**Crystals that contain titanium and their calculated effective electron mass and band gap**

Calculated values of the effective electron mass and band gap are reported for 8 crystals that contain titanium. VASP was used throughout, with PBEsol+U as the method. The atomic positions and cell parameters had been optimized with PBEsol before these calculations were performed. The mean atomic mass is included for reference and is derived from the chemical formula rather than from the calculations.

\begin{tabular}{lrrrr}
\hline
crystal & structure & electron mass (mₑ) & mean atomic mass (u) & band gap (eV) \\
\hline
MgTi2NiO6 & R3 & 2.391 & 27.47 & 3.264 \\
Sr2HfTiO6 & P4/mcc & 0.795 & 49.76 & 3.087 \\
Sr2HfTiO6 & P4/mbm & 0.725 & 49.76 & 2.528 \\
SrTiO3 & cubic perovskite & 0.608 & 36.70 & 2.382 \\
Sr3CaTi2Pb2O12 & P-4 & 0.410 & 50.25 & 1.848 \\
SrCa3Ti2Pb2O12 & P-4 & 0.419 & 45.50 & 1.795 \\
TiMnO3 & Imma & 0.903 & 30.16 & 1.760 \\
TiHgO3 & Imma & 0.411 & 59.29 & 1.265 \\
\hline
\end{tabular}

Among the crystals considered, MgTi2NiO6 has the largest effective electron mass, at 2.391 mₑ, while the smallest effective electron mass, 0.410 mₑ, is obtained for Sr3CaTi2Pb2O12. A tendency for the mean atomic mass to be lower in crystals whose effective electron mass is larger can be seen in the table. A deviation is observed for Sr2HfTiO6 (P4/mcc) compared with SrTiO3. Its effective electron mass is larger (0.795 mₑ against 0.608 mₑ), but its mean atomic mass (49.76 u) is higher than that of SrTiO3 (36.70 u). Nearly the same effective electron mass is calculated for SrCa3Ti2Pb2O12 (0.419 mₑ) and TiHgO3 (0.411 mₑ), while the values of the mean atomic mass, 45.50 u and 59.29 u, are clearly different. Averaged over the 5 crystals that contain strontium, the effective electron mass is 0.591 mₑ. For the rest of the table, the average is 1.235 mₑ.